**Crystals of space group R3m that contain arsenic, calculated formation energy, volume per atom and density**

The table lists the formation energy, volume per atom and density of 12 crystals of space group R3m that contain arsenic, calculated with LDA in SIESTA 5.4.2.

```
crystal     formation energy (eV/atom)  volume per atom (Å³)  density (g/cm³)
Na2Li2AsBr                      −0.941                23.865              2.5
Ga5AsP4                         −0.380                20.359              4.5
Ga4InAsP4                       −0.324                21.366              4.6
AlGaIn3As5                      −0.280                25.674              5.3
AlIn4As5                        −0.269                26.734              5.3
In5As3P2                        −0.213                26.725              5.3
Ga5SbAs4                        −0.274                23.667              5.4
Ga4InAs2N3                      −0.318                16.140              6.0
SnPbAs2                          0.116                32.615              6.1
SbAsTe2S                        −0.173                26.033              6.2
GaTlAsP                         −0.012                24.690              6.4
Hg2AsI                          −0.165                32.132              7.8
```

Of the crystals listed, Hg2AsI has the highest density (7.8 g/cm³) and Na2Li2AsBr the lowest (2.5 g/cm³). Crystals with a higher formation energy generally have a higher density as well. Contrary to this tendency, the density of AlIn4As5 (5.3 g/cm³) is lower than that of Ga4InAs2N3 (6.0 g/cm³), even though the formation energy of AlIn4As5 (−0.269 eV/atom) is higher than that of Ga4InAs2N3 (−0.318 eV/atom).